# The ionisation energy, band gap and electron affinity of films with (100) faces as calculated

The table below lists the ionisation energy, band gap and electron affinity of 19 films with (100) faces, as I calculated them with r2SCAN in the unnamed plane-wave code.

\begin{tabular}{lrrrrr}
\hline
crystal & crystal structure & film & ionisation energy (eV) & band gap (eV) & electron affinity (eV) \\
\hline
MgSb2O6(100) & P4\_2/mnm & 4.7 Å & 8.412 & 2.390 & 6.02 \\
LiInO2(100) & I4\_1/amd & 6.5 Å & 5.591 & 2.341 & 3.25 \\
LaTaSi2O8(100) & I-4m2 & 6.9 Å & 7.427 & 3.554 & 3.87 \\
InAg2BS4(100) & I-4 & 11.1 Å & 5.154 & 1.546 & 3.61 \\
CsRbO2(100) & Imm2 & 8.4 Å & 1.966 & 1.416 & 0.55 \\
LaHS(100) & P4/nmm & 12.2 Å & 4.006 & 1.126 & 2.88 \\
ZrO2(100) & Pca2\_1 & 7.9 Å & 7.595 & 4.054 & 3.54 \\
Sr2GaSbO6(100) & I4/m & 11.0 Å & 6.246 & 1.587 & 4.66 \\
Ba2HfSe4(100) & I4/mmm & 5.1 Å & 4.891 & 2.025 & 2.87 \\
WO3(100) & P4/ncc & 10.5 Å & 8.969 & 1.837 & 7.13 \\
HfO2(100) & P2\_1/c & 5.0 Å & 7.634 & 4.159 & 3.48 \\
PbO2(100) & Pbcn & 5.1 Å & 7.701 & 0.918 & 6.78 \\
SrS3(100) & Aea2 & 10.1 Å & 4.654 & 1.332 & 3.32 \\
ScZrTaO6(100) & P4\_2nm & 7.2 Å & 7.901 & 3.857 & 4.04 \\
SrAlGaSe4(100) & P4/nbm & 7.7 Å & 6.403 & 2.886 & 3.52 \\
SnSiO4(100) & P-42\_1m & 6.8 Å & 8.021 & 2.845 & 5.18 \\
Si3Sn(100) & C2/m & 13.2 Å, H-capped & 4.784 & 1.086 & 3.70 \\
Sr5TeSe4(100) & I4/m & 5.0 Å & 4.694 & 2.969 & 1.73 \\
AlAgHg2S4(100) & I-42m & 14.4 Å & 6.524 & 1.336 & 5.19 \\
\hline
\end{tabular}

In most pairs of crystals, the one with the higher ionisation energy also has the larger electron affinity. The tendency does not hold for HfO2(100) and Sr2GaSbO6(100). The ionisation energy of HfO2(100) is higher (7.634 eV against 6.246 eV), but its electron affinity (3.48 eV) is smaller than that of Sr2GaSbO6(100) (4.66 eV).

Compared with Si3Sn(100), LiInO2(100) is also out of line. Its ionisation energy is higher (5.591 eV against 4.784 eV), whereas its electron affinity is smaller (3.25 eV against 3.70 eV). In ionisation energy, HfO2(100) and PbO2(100) are almost equal, at 7.634 eV and 7.701 eV. In electron affinity they are not, at 3.48 eV and 6.78 eV.